# The lattice thermal conductivity at 300 K, longitudinal speed of sound, bulk modulus and Young's modulus of crystals that contain antimony

This table brings together 18 crystals that contain antimony and reports their lattice thermal conductivity at 300 K, longitudinal speed of sound, bulk modulus and Young's modulus, which we compute with PET-OMat-S in UPET.

| crystal | structure | lattice thermal conductivity at 300 K (W/(m K)) | longitudinal speed of sound (km/s) | bulk modulus (GPa) | Young's modulus (GPa) |
|---|---|---|---|---|---|
| InSb | wurtzite | 10 | 3.49 | 40.0 | 49.8 |
| Ga3In5Sb8 | I-4m2 | 8 | 3.47 | 38.1 | 50.4 |
| AlIn5Sb3As3 | P3m1 | 5 | 3.67 | 42.3 | 52.7 |
| In3Sb2P | Imm2 | 9 | 3.74 | 43.5 | 56.8 |
| In3SbP2 | I-4m2 | 11 | 4.03 | 48.4 | 61.8 |
| Ga2InSbAs2 | P3m1 | 5 | 3.92 | 46.4 | 64.1 |
| AlIn2SbAs2 | Cm | 11 | 4.09 | 48.5 | 65.8 |
| GaAlSb2 | Pmn2_1 | 24 | 4.20 | 45.5 | 69.7 |
| AlSb | zinc blende | 38 | 4.61 | 49.3 | 71.1 |
| Li2CuSb | F-43m | 3 | 4.19 | 53.2 | 72.5 |
| Al6Sb5P | Pmm2 | 19 | 4.86 | 52.1 | 75.6 |
| Ga3Sb2P | Imm2 | 16 | 4.36 | 51.5 | 81.8 |
| Al3Sb2P | Imm2 | 29 | 5.25 | 57.4 | 83.3 |
| AlGa2SbAs2 | I-4m2 | 21 | 4.63 | 55.8 | 84.6 |
| Ga3SbP2 | I-4m2 | 19 | 4.93 | 61.5 | 93.7 |
| Ga6SbP5 | P3m1 | 16 | 5.28 | 66.5 | 101.5 |
| Ga2BSbAs2 | P3m1 | 29 | 4.91 | 68.0 | 111.3 |
| ScNiSb | half-Heusler | 13 | 5.44 | 104.1 | 168.1 |

Li2CuSb has the lowest lattice thermal conductivity at 300 K of the set and AlSb the highest, with 3 W/(m K) and 38 W/(m K). A higher lattice thermal conductivity at 300 K usually goes with a higher longitudinal speed of sound, although the trend is not strict. AlSb and ScNiSb run against this trend: AlSb has the higher lattice thermal conductivity at 300 K (38 W/(m K) against 13 W/(m K)), yet its longitudinal speed of sound is lower, 4.61 km/s against 5.44 km/s. A further exception involves InSb and Li2CuSb. The lattice thermal conductivity at 300 K of InSb is higher than that of Li2CuSb (10 W/(m K) versus 3 W/(m K)), but the longitudinal speed of sound of InSb, at 3.49 km/s, is lower than the 4.19 km/s of Li2CuSb. Replacing one element by the next in its group lowers the lattice thermal conductivity at 300 K each time: Al3Sb2P 29 W/(m K), Ga3Sb2P 16 W/(m K), In3Sb2P 9 W/(m K). Averaged over the 7 crystals that contain indium, the lattice thermal conductivity at 300 K comes to 8 W/(m K), compared with 21 W/(m K) for the rest.